### Crystals of space group R3 compared by band gap, mean nearest-neighbour distance, formation energy and density

Values for band gap, mean nearest-neighbour distance, formation energy and density of 7 crystals of space group R3 come from LDA calculations run in VASP 6.6.1.

```
crystal,band gap (eV),mean nearest-neighbour distance (Å),formation energy (eV/atom),density (g/cm³)
Ni3PtGe4,0.0,2.405,-0.23,10.2
Al4Pt3Rh,0.0,2.538,-1.04,11.8
Hg6TeSe5,0.0,2.645,-0.17,8.2
Ag2BiSbO6,0.0,2.074,-1.06,8.0
HfTiMn2O6,0.6,1.970,-2.74,6.8
GaIn3O6,1.5,2.030,-1.99,7.3
LiHfTiBiO6,2.6,1.994,-2.93,7.6
```

A larger mean nearest-neighbour distance usually goes with a higher density. Hg6TeSe5 and Ni3PtGe4 go against this: Hg6TeSe5 has the larger mean nearest-neighbour distance (2.645 Å vs 2.405 Å), yet its density is lower (8.2 g/cm³ vs 10.2 g/cm³). Mean density: 7.4 g/cm³ for the 4 crystals that contain oxygen, 10.1 g/cm³ for the others. The highest density belongs to Al4Pt3Rh (11.8 g/cm³) and the lowest to HfTiMn2O6 (6.8 g/cm³).